Table of electron affinity, minimum direct gap and ionisation energy for films with (0001) faces

This memo reports electron affinity, minimum direct gap and ionisation energy for 16 films with (0001) faces. All values come from HSE06@PBE calculations in GPAW. These calculations use structures previously relaxed with PBE.

```
crystal           crystal structure                     film  electron affinity (eV)  minimum direct gap (eV)  ionisation energy (eV)
GeO2(0001)                   P3_121                   13.4 Å                     4.7                      5.2                    9.77
Si2SO3(0001)                      –    7 Å, S at the surface                     3.9                      4.0                    7.96
Al2O3(0001)                    R-3c                    8.7 Å                     1.5                      6.4                    7.85
Ga2O3(0001)                    R-3c                    4.5 Å                     3.6                      3.9                    7.48
In2O3(0001)                    R-3c                   12.3 Å                     4.8                      2.6                    7.44
Mg3Zn2O5(0001)                    –  11 Å, Zn at the surface                     3.6                      3.8                    7.20
Si2SeO3(0001)                     –   7 Å, Se at the surface                     3.7                      3.4                    7.14
Ge3N4(0001)                       –    8 Å, N at the surface                     4.9                      1.9                    6.78
Si15P2N18(0001)                   –    7 Å, P at the surface                     3.9                      3.0                    6.70
Ga3InO6(0001)                     –   9 Å, In at the surface                     3.4                      3.3                    6.65
In2Rh4S9(0001)                    –   8 Å, In at the surface                     4.0                      2.1                    6.06
Te(0001)                     P3_121                    6.0 Å                     5.2                      1.2                    5.82
Ge15Sb2N18(0001)                  –   8 Å, Sb at the surface                     4.3                      1.4                    5.71
SrZnCdP2(0001)                    –  15 Å, Zn at the surface                     4.2                      1.2                    5.37
Si(0001)                   P6_3/mmc         12.7 Å, H-capped                     3.5                      1.9                    4.87
SrCdPbP2(0001)                    –  15 Å, Pb at the surface                     3.0                      0.8                    3.79
```

Al2O3(0001) has the largest minimum direct gap in the table, at 6.4 eV, and SrCdPbP2(0001) the smallest, at 0.8 eV. A higher ionisation energy usually goes with a larger minimum direct gap in this set.

Te(0001) and Si(0001) go the other way. Te(0001) has the higher ionisation energy, 5.82 eV against 4.87 eV, and still its minimum direct gap is smaller, 1.2 eV against 1.9 eV. Si2SeO3(0001) and In2O3(0001) form another counterexample. In2O3(0001) carries the higher ionisation energy of the two, 7.44 eV to 7.14 eV, yet In2O3(0001) ends up with a smaller minimum direct gap, 2.6 eV versus 3.4 eV. Si2SO3(0001) and Al2O3(0001) share almost the same ionisation energy (7.96 eV, 7.85 eV) and still differ clearly in minimum direct gap (4.0 eV, 6.4 eV). For the 8 crystals that contain oxygen, the minimum direct gap averages 4.1 eV. The rest average 1.7 eV.